Calculations with TPSS in VASP 6.6.1 supplied the density, volume per atom and lattice parameter c for the 7 crystals of space group P-4m2 that contain tin listed here.

\begin{tabular}{lrrr}
\hline
crystal & density (g/cm³) & volume per atom (Å³) & c (Å) \\
\hline
SiSn2Pb & 5.9 & 33.178 & 6.53 \\
SiGeSn2 & 4.9 & 28.671 & 6.12 \\
ScInSnC2 & 4.9 & 20.565 & 6.03 \\
Ge3Sn & 5.2 & 26.658 & 5.99 \\
Si3Sn & 3.6 & 23.689 & 5.78 \\
HfSnN2F2 & 8.4 & 11.945 & 5.38 \\
SnC3 & 6.1 & 10.457 & 4.70 \\
\hline
\end{tabular}

Read row by row, the table suggests that the volume per atom mostly follows the lattice parameter c upward. One departure from the rule concerns ScInSnC2 and Ge3Sn. Although ScInSnC2 has the larger lattice parameter c (6.03 Å, compared with 5.99 Å), its volume per atom of 20.565 Å³ is smaller than the 26.658 Å³ of Ge3Sn. Separating out the 3 crystals that contain silicon gives an average lattice parameter c of 6.14 Å for this group and 5.53 Å for all others.